## Crystals that contain zirconium compared by density of states near the Fermi level and Fermi velocity

The density of states near the Fermi level and Fermi velocity of 11 crystals that contain zirconium were calculated with PBEsol, using GPAW, and are collected in the table. Before these calculations, the structures were relaxed with PBE. The mean atomic mass needs no calculation beyond the formula itself.

```
crystal  structure  DOS within 0.2 eV of the Fermi level (states/eV per atom)  mean Fermi velocity (×10⁵ m/s)  mean atomic mass (u)
ZrMoN2       P-6m2                                                       0.54                            2.47                    54
ZrSiSnC       Pmm2                                                       0.69                            3.34                    63
ZrH       P4_2/mmc                                                       0.54                            3.52                    46
Zr2Ag       I4/mmm                                                       0.62                            4.10                    97
ZrTiSi2       Pmm2                                                       0.53                            4.24                    49
ZrH2        I4/mmm                                                       0.21                            4.34                    31
ZrTiSi2       Pmmm                                                       0.52                            4.41                    49
ZrSi          Cmcm                                                       0.27                            4.78                    60
ZrHfGe2       Immm                                                       0.41                            4.93                   104
ZrGa3       I4/mmm                                                       0.29                            7.22                    75
ZrTaC2      P4/mmm                                                       0.29                            7.33                    74
```

The Fermi velocity tends to fall as the density of states near the Fermi level rises. The tendency does not hold for ZrHfGe2 and ZrH2. Although ZrHfGe2 has the higher density of states near the Fermi level of the two (0.41 states/eV per atom, 0.21 states/eV per atom), its Fermi velocity of 4.93 ×10⁵ m/s is higher than the 4.34 ×10⁵ m/s of ZrH2. ZrSiSnC has the highest density of states near the Fermi level in the table (0.69 states/eV per atom) and ZrH2 the lowest (0.21 states/eV per atom).